The table below lists the change in volume per atom and distance to the site's neighbours of 14 point defects in crystals that contain aluminium, all calculated with PET-OMat-S+D3(BJ) in UPET 0.3.1.

| crystal | crystal structure | defect | change in volume (%) | mean distance to neighbours (Å) |
|---|---|---|---|---|
| AlGa3B2P6 | Pm | 16.7% C | -9.02 | 1.915 |
| Al2CS | P3m1 | Si-doped, cell of 36 atoms | -0.46 | 1.781 |
| AlGa2InAs4 | R3m | Ru-doped, cell of 48 atoms | -0.36 | 2.392 |
| Sr6AlGaN6 | P-6 | O-doped, cell of 28 atoms | -0.01 | 1.957 |
| AlGaIn2O6 | R3 | Ge-doped, cell of 40 atoms | 0.05 | 1.971 |
| Al3As2P | P3m1 | Ti-doped, cell of 36 atoms | 0.38 | 2.467 |
| AlGa2InO6 | R3 | Ge-doped, cell of 40 atoms | 0.68 | 1.939 |
| AlGaO3 | R-3 | 8.33% N | 1.29 | 1.998 |
| ScAlGa2O6 | R3 | 8.33% N | 1.32 | 2.038 |
| AlN | P6_3/mmc | Mg-doped, cell of 32 atoms | 1.38 | 2.058 |
| Sc4Al2GaN7 | I4mm | 14.3% C | 1.62 | 2.207 |
| Al3Ga5Se4S4 | P3m1 | Te-doped, cell of 48 atoms | 1.91 | 2.640 |
| Al2GaIn3N6 | Cm | S-doped, cell of 48 atoms | 2.14 | 2.364 |
| Na3AlP2 | Ibam | 25% Te | 9.74 | 2.823 |

Crystals with a larger distance to the site's neighbours mostly show a larger change in volume per atom too, even if a few do not follow this pattern. The tendency breaks down for Ru-doped AlGa2InAs4 and AlGaO3 with 8.33% N: Ru-doped AlGa2InAs4 has the larger distance to the site's neighbours of the two (2.392 Å against 1.998 Å), yet its change in volume per atom (-0.36 %) is smaller than that of AlGaO3 with 8.33% N (1.29 %). It is instructive to look at AlGa3B2P6 with 16.7% C and Ge-doped AlGa2InO6. Their distance to the site's neighbours hardly differs (1.915 Å, 1.939 Å), but the change in volume per atom of AlGa3B2P6 with 16.7% C is -9.02 % and that of Ge-doped AlGa2InO6 is 0.68 %. In this set, no crystal exceeds Na3AlP2 with 25% Te in change in volume per atom (9.74 %), and none falls below AlGa3B2P6 with 16.7% C (-9.02 %).